**Effective hole masses of crystals that contain zirconium**

For 12 crystals that contain zirconium I calculated the effective hole masses with PBE, running the calculations in GPAW. The table lists the results. The structures used here had already been relaxed with PBEsol. The column with the mean atomic mass comes from the formulas, not from the calculations. I should point out that these calculations say nothing about whether every crystal listed can actually be made. Some are known only on paper.

```
crystal,structure,mean atomic mass (u),hole mass (mₑ)
ZrSnPb2O6,P4mm,72.0,0.677
ZrHfTi2Pb4O12,I4mm,69.3,0.519
ZrTiPb2O6,P4/mmm,64.9,0.439
Ba2ZrSnO6,Fm-3m,58.1,1.167
ZrS2,P2_1/c,51.8,0.449
Ba2ZrTiO6,P4/mmm,51.0,1.258
ZrHfTiGeO8,I-4,43.2,2.087
Zr2GeSnO8,I-42m,41.8,2.049
ZrHfSiGeO8,I-4m2,41.5,2.689
ZrGeO4,Pmn2_1,38.0,1.887
ZrGeO4,Cmmm,38.0,1.739
ZrSi5N8,Pm,24.6,1.230
```

The effective hole mass is largest for ZrHfSiGeO8, at 2.689 mₑ, and smallest for ZrTiPb2O6, at 0.439 mₑ. The mean atomic mass and the effective hole mass tend to run against each other: where the mean atomic mass is higher, the effective hole mass is mostly smaller. ZrHfTiGeO8 has a higher mean atomic mass than ZrSi5N8 (43.2 u against 24.6 u), yet its effective hole mass is larger (2.087 mₑ against 1.230 mₑ). The mean effective hole mass comes to 2.090 mₑ over the 5 crystals that contain germanium, and to 0.820 mₑ over all others.